For 9 crystals that contain nitrogen, we calculated the density and volume per atom with PBEsol, using VASP 6.6.1, and gathered the results in the table. The average atomic mass comes from the chemical formula rather than from the calculations.

<table>
<tr><th>crystal</th><th>structure</th><th>mean atomic mass (u)</th><th>density (g/cm³)</th><th>volume per atom (Å³)</th></tr>
<tr><td>Hf2WMo3N6</td><td>P3m1</td><td>76.1</td><td>12.174</td><td>10.375</td></tr>
<tr><td>V5W2N7</td><td>P-6m2</td><td>51.5</td><td>9.584</td><td>8.916</td></tr>
<tr><td>Hf3Ti2N5</td><td>R-3m</td><td>70.1</td><td>11.017</td><td>10.569</td></tr>
<tr><td>Ta3Nb5N8</td><td>P-6m2</td><td>70.0</td><td>10.909</td><td>10.649</td></tr>
<tr><td>Al2Ga2P3N</td><td>R3m</td><td>37.5</td><td>3.452</td><td>18.059</td></tr>
<tr><td>GaIn3AsN3</td><td>P3m1</td><td>66.4</td><td>6.485</td><td>16.999</td></tr>
<tr><td>Mo2Sn2N5F5</td><td>Pm</td><td>42.5</td><td>4.774</td><td>14.767</td></tr>
<tr><td>YGa3N4</td><td>Pm-3m</td><td>44.3</td><td>6.640</td><td>11.069</td></tr>
<tr><td>Hf4VN5</td><td>R-3m</td><td>83.5</td><td>12.862</td><td>10.779</td></tr>
</table>

There is a clear tendency here for a higher density to come with a smaller volume per atom. Hf4VN5 and V5W2N7 go against this trend. Hf4VN5 has the higher density (12.862 g/cm³ against 9.584 g/cm³), yet its volume per atom is larger, at 10.779 Å³ against 8.916 Å³. The larger volume per atom of Hf4VN5 would, on its own, make it lighter for its size than V5W2N7. What turns this around is the mean atomic mass, 83.5 u for Hf4VN5 and 51.5 u for V5W2N7. Density is that mass divided by the volume per atom, so Hf4VN5 ends up the denser of the two. Of all the crystals here, Al2Ga2P3N has the largest volume per atom (18.059 Å³) and V5W2N7 the smallest (8.916 Å³).

Calculations like these cannot tell us whether all of these crystals can actually be made, and some of them exist only on paper.